# Calculated volume per atom, formation energy and density for crystals of space group Pm

The numbers below are calculated, not measured: volume per atom, formation energy and density for 18 crystals of space group Pm, obtained with PBEsol in VASP. Keep in mind that the mean atomic mass comes from the formula, not from the calculations.

\begin{tabular}{lrrrr}
\hline
crystal & volume per atom (Å³) & formation energy (eV/atom) & density (g/cm³) & mean atomic mass (u) \\
\hline
Mg6ScAl2GaO12 & 11.2 & -2.7053 & 3.4 & 23.02 \\
Al2AsP & 21.7 & -0.4975 & 3.1 & 39.96 \\
MoSnO5 & 13.5 & -1.7369 & 5.2 & 42.09 \\
Si3Sn3P8 & 22.9 & 0.1313 & 3.6 & 49.16 \\
Ti3PdSi2Ge2 & 15.6 & -0.4386 & 6.0 & 56.43 \\
Al3GaSbAs2P & 23.6 & -0.3279 & 4.0 & 56.66 \\
MgCd7O8 & 15.7 & -1.2112 & 6.2 & 58.70 \\
ScCo3Rh3P4 & 12.4 & -0.9017 & 8.0 & 59.49 \\
MgZnPI & 27.3 & -0.4853 & 3.8 & 61.89 \\
Zr2TiTaSi4 & 16.0 & -0.8433 & 6.8 & 65.45 \\
V2Co3PtSi2 & 12.0 & -0.3840 & 9.2 & 66.24 \\
NiPd2PtSi4 & 14.0 & -0.6330 & 8.6 & 72.37 \\
Ga3In3Sb3AsP2 & 27.4 & -0.1399 & 5.3 & 87.98 \\
HfTa2W2MoC6 & 10.8 & -0.3421 & 13.8 & 89.67 \\
CoPdPt2Si2Ge2 & 14.5 & -0.5785 & 10.8 & 94.62 \\
TaNbAs2 & 19.6 & -0.0451 & 9.0 & 105.92 \\
GeSn2Pb & 33.3 & 0.1575 & 6.4 & 129.31 \\
Hg4TeSeS2 & 28.5 & -0.1492 & 7.8 & 134.13 \\
\hline
\end{tabular}

Looking down the columns, crystals with a higher mean atomic mass usually also show a higher density. GeSn2Pb and V2Co3PtSi2 go against the trend. The mean atomic mass is higher for GeSn2Pb (129.31 u versus 66.24 u), but the density of GeSn2Pb (6.4 g/cm³) is lower than that of V2Co3PtSi2 (9.2 g/cm³). Why is GeSn2Pb less dense than V2Co3PtSi2 when its atoms are heavier? Each atom takes up more space, 33.3 Å³ against 12.0 Å³, and that more than makes up for the extra mass. Ga3In3Sb3AsP2 and ScCo3Rh3P4 are also an exception. The mean atomic mass of Ga3In3Sb3AsP2 (87.98 u) is higher than that of ScCo3Rh3P4 (59.49 u), and still the density of Ga3In3Sb3AsP2 (5.3 g/cm³) is lower than the 8.0 g/cm³ of ScCo3Rh3P4. Ga3In3Sb3AsP2 is less dense than ScCo3Rh3P4 despite having heavier atoms. With a volume per atom of 27.4 Å³ against 12.4 Å³, the extra room explains the difference.